Crystals that contain aluminium, calculated Debye temperature, longitudinal speed of sound and density

Listed: Debye temperature, longitudinal speed of sound and density of 9 crystals that contain aluminium. All values were calculated with PBE in the unnamed code.

| crystal | elastic Debye temperature (K) | longitudinal speed of sound (km/s) | density (g/cm³) |
|---|---|---|---|
| Al3GaIn2P6 (P3m1) | 398.2 | 6.0 | 3.46 |
| Al2In2AsP3 (Cmm2) | 350.9 | 5.5 | 3.89 |
| GaAlAs2 (R3m) | 350.8 | 5.2 | 4.34 |
| AlGaAsN (P222_1) | 414.9 | 5.9 | 4.66 |
| LaYAl2O6 (P-3m1) | 487.9 | 6.9 | 4.87 |
| Ga3AlN4 (Pm) | 661.3 | 7.8 | 5.28 |
| Y6AlN7 (C2/m) | 592.5 | 7.3 | 5.57 |
| Al8Fe4CoNi3 (Pm-3m) | 623.0 | 7.2 | 5.92 |
| Ga3AlN4 (C2/m) | 753.0 | 8.1 | 6.45 |

A higher longitudinal speed of sound tends to go with a higher Debye temperature, though not in every case. An exception is Al3GaIn2P6: its longitudinal speed of sound is higher than that of AlGaAsN (6.0 km/s against 5.9 km/s), yet its Debye temperature is lower (398.2 K against 414.9 K). Mean Debye temperature: 372.2 K for the 3 crystals that contain arsenic, 586.0 K for all others.